### Computed band gap, formation energy and phonon-limited electron mobility at 300 K, crystals of four elements

For 12 crystals of four elements, band gap, formation energy and phonon-limited electron mobility at 300 K were calculated with r2SCAN, using VASP. The results are collected below. For the mobility, the bands were fitted to HSE06 in VASP, and the electron–phonon couplings come from a GGA in Quantum ESPRESSO.

<table>
<tr><th>crystal</th><th>structure</th><th>band gap (eV)</th><th>formation energy (eV/atom)</th><th>electron mobility at 300 K (cm²/(V s))</th></tr>
<tr><td>GaB2SbP2</td><td>P3m1</td><td>0.43</td><td>-0.02</td><td>299.3</td></tr>
<tr><td>Ga3BP2N2</td><td>P-4m2</td><td>0.53</td><td>-0.40</td><td>1203.9</td></tr>
<tr><td>LiHfAlPd</td><td>F-43m</td><td>0.92</td><td>-0.65</td><td>64.5</td></tr>
<tr><td>LiTiAlPd</td><td>F-43m</td><td>0.93</td><td>-0.62</td><td>35.9</td></tr>
<tr><td>Al2BAsP2</td><td>I-4m2</td><td>1.01</td><td>-0.35</td><td>421.2</td></tr>
<tr><td>MgZrAlIr</td><td>F-43m</td><td>1.15</td><td>-0.75</td><td>29.0</td></tr>
<tr><td>Sc2AlInN4</td><td>Cmmm</td><td>1.34</td><td>-1.35</td><td>302.1</td></tr>
<tr><td>YScIn2N4</td><td>R3m</td><td>1.52</td><td>-1.01</td><td>202.4</td></tr>
<tr><td>Sc2GaInN4</td><td>Cm</td><td>1.83</td><td>-1.09</td><td>170.8</td></tr>
<tr><td>ZrHfN2O</td><td>I4mm</td><td>2.19</td><td>-2.47</td><td>183.1</td></tr>
<tr><td>MgGaInO4</td><td>R3m</td><td>2.73</td><td>-2.29</td><td>250.8</td></tr>
<tr><td>Zn2BeSeS2</td><td>I-4m2</td><td>2.97</td><td>-0.97</td><td>458.6</td></tr>
</table>

No crystal in the table exceeds the phonon-limited electron mobility at 300 K of Ga3BP2N2, 1203.9 cm²/(V s), and none falls below that of MgZrAlIr, 29.0 cm²/(V s). The table shows no clear relation between phonon-limited electron mobility at 300 K and formation energy.